### A table of lattice parameter a, band gap and density for crystals with the cubic perovskite structure

Using GPAW 26.7.0 with PBEsol+D3, I calculated the lattice parameter a, band gap and density of 12 crystals with the cubic perovskite structure, and these are the values. I list the mean atomic mass for reference. It comes from the formula, not from the calculations.

```
crystal	a (Å)	band gap (eV)	density (g/cm³)	mean atomic mass (u)
CsPbI3	6.197	1.039	5.03	144.16
CsCdBr3	5.451	0.691	4.97	97.01
CsPbCl3	5.582	1.674	4.26	89.29
CsGeBr3	5.443	0.250	4.59	89.05
CsPbF3	4.776	2.433	6.05	79.42
CsCdCl3	5.179	1.674	4.20	70.33
CsSrCl3	5.572	5.044	3.14	65.38
CsZnCl3	4.939	1.427	4.20	60.93
LaInO3	4.104	1.876	7.25	60.35
CeGaO3	3.864	0.000	7.42	51.57
LaGaO3	3.883	3.302	7.28	51.33
LaAlO3	3.764	3.442	6.66	42.78
```

Of all entries, CsPbI3 shows the largest lattice parameter a, at 6.197 Å, while the smallest lattice parameter a belongs to LaAlO3, at 3.764 Å. Crystals with a larger lattice parameter a mostly have a higher mean atomic mass as well. One exception is CsSrCl3: its lattice parameter a is larger than that of CsGeBr3 (5.572 Å against 5.443 Å), yet its mean atomic mass is lower (65.38 u against 89.05 u). For the 4 crystals that contain oxygen, the lattice parameter a averages 3.904 Å, while the others average 5.392 Å. I see a steady rise in the lattice parameter a along LaAlO3 3.764 Å, LaGaO3 3.883 Å, LaInO3 4.104 Å, a series in which one element moves down its group.